So far, 9 crystals of space group P2 that contain silicon have been calculated with SevenNet-l3i5 in SevenNet, and their lattice parameter a, bulk modulus and Young's modulus are listed in the table.

\begin{tabular}{lrrr}
\hline
crystal & a (Å) & bulk modulus (GPa) & Young's modulus (GPa) \\
\hline
NbVWSi6 & 4.65 & 184.0 & 168.52 \\
NbVMoSi6 & 4.67 & 185.9 & 173.29 \\
TaNbVSi6 & 4.72 & 185.6 & 183.24 \\
TiTaWSi6 & 4.73 & 177.3 & 170.53 \\
HfNbVSi6 & 4.75 & 169.9 & 177.99 \\
ZrMoSi4 & 4.78 & 156.2 & 162.14 \\
TiVSi2Ge2 & 4.79 & 140.9 & 165.95 \\
TiTaNbSi6 & 4.80 & 169.8 & 186.74 \\
Ti2TaSi4Ge2 & 4.85 & 144.6 & 178.08 \\
\hline
\end{tabular}

Ranked by lattice parameter a, Ti2TaSi4Ge2 stands at the top with 4.85 Å and NbVWSi6 at the bottom with 4.65 Å. Looking across the table, bulk modulus tends to fall as lattice parameter a rises, although the trend is not strict. The trend does not hold for NbVMoSi6 and NbVWSi6. Although NbVMoSi6 has the larger lattice parameter a (4.67 Å against 4.65 Å), its bulk modulus is higher: 185.9 GPa against 184.0 GPa. Some of these crystals exist only on paper, and calculations like these do not tell whether all of them can be made.